For 6 crystals of space group Cm that contain nitrogen, the mean nearest-neighbour distance and band gap were computed with LDA. The program used was VASP 6.6.1. The table summarises the results. The column of mean atomic masses requires no calculation of this kind, since it is determined by the formula alone.

| crystal | mean nearest-neighbour distance (Å) | band gap (eV) | mean atomic mass (u) |
|---|---|---|---|
| HfWN | 2.102 | 0.000 | 125 |
| ZrWN | 2.107 | 0.000 | 96 |
| TiWN | 2.053 | 0.000 | 82 |
| Ga3InN4 | 1.951 | 1.164 | 48 |
| YSc2AlGaIn3N8 | 2.198 | 1.238 | 46 |
| AlBN2 | 1.577 | 2.861 | 16 |

Broadly speaking, the mean atomic mass decreases as the band gap increases in this set, so that a larger band gap generally means a lower mean atomic mass. Of the crystals in the table, 3 contain tungsten. Their mean band gap is 0.000 eV, whereas the remaining crystals have a mean of 1.754 eV.